This table holds calculated values for 12 crystals of space group R3m. It gives their formation energy, density and mean nearest-neighbour distance. PBE in SIESTA was used. The mean atomic mass comes from the formula, not from the calculations.

| crystal | formation energy (eV/atom) | density (g/cm³) | mean nearest-neighbour distance (Å) | mean atomic mass (u) |
|---|---|---|---|---|
| Cd2TeSe | −0.499 | 5.410 | 2.74 | 108 |
| AgPtRh3 | 0.102 | 13.442 | 2.71 | 122 |
| AlGa6Sb7 | −0.170 | 5.042 | 2.71 | 93 |
| Li4HgRh2Pb | −0.349 | 8.229 | 2.69 | 80 |
| ZnHg4Te3S2 | −0.273 | 6.937 | 2.68 | 131 |
| SrMgSO | −2.131 | 3.654 | 2.53 | 40 |
| Al3InSb2P2 | −0.281 | 3.845 | 2.51 | 63 |
| CdRuP2 | 0.088 | 5.334 | 2.34 | 69 |
| LiNiSO | −0.950 | 4.060 | 2.09 | 28 |
| Mg2Zn5CdO8 | −1.706 | 4.955 | 2.01 | 38 |
| Si3GeSnC3 | 0.428 | 4.485 | 2.00 | 39 |
| MgGeN2 | −0.499 | 4.131 | 1.91 | 31 |

Crystals with a higher mean atomic mass mostly have a higher density. The tendency does not hold for SrMgSO and MgGeN2. The mean atomic mass of SrMgSO is higher (40 u, against 31 u for MgGeN2). Its density is lower (3.654 g/cm³, against 4.131 g/cm³). The atoms of SrMgSO are heavier than those of MgGeN2. They also take more room, with 18.18 Å³ per atom against 12.56 Å³. That makes SrMgSO the less dense of the two. Compare also Al3InSb2P2 with Mg2Zn5CdO8. Al3InSb2P2 has the higher mean atomic mass of the two (63 u and 38 u). Even so, the density of Al3InSb2P2 is lower: 3.845 g/cm³, against 4.955 g/cm³ for Mg2Zn5CdO8. Al3InSb2P2 has heavier atoms, yet it is less dense than Mg2Zn5CdO8. The reason is that its atoms take up more room. The volume per atom is 27.06 Å³ for Al3InSb2P2 and 12.90 Å³ for Mg2Zn5CdO8.